**Calculated minimum direct gaps of crystals of three elements**

Using GPAW 26.7.0 with r2SCAN, we obtained the minimum direct gaps of 10 crystals of three elements, listed below. Before the calculations, the structures were relaxed using PBEsol. Unlike the other columns, the mean atomic mass follows from the composition.

```
crystal  structure  mean atomic mass (u)  minimum direct gap (eV)
CsNbF6         R-3                 42.48                     6.24
YAlO3       I4/mcm                 32.78                     4.23
TaAlO4       P-4m2                 45.32                     3.52
LaTaO4       P-4m2                 63.98                     2.93
InBN2        I-42d                 38.41                     2.24
LaCuS2      P2_1/c                 66.64                     1.55
GaInP2         R3m                 61.62                     1.15
B2PN          P3m1                 16.65                     1.07
YSc2N3        Immm                 36.81                     0.90
NbSbO4        Cmmm                 46.44                     0.52
```

In this table, the minimum direct gap and the mean atomic mass show no clear relation. Among these crystals, CsNbF6 has the largest minimum direct gap (6.24 eV) and NbSbO4 the smallest (0.52 eV).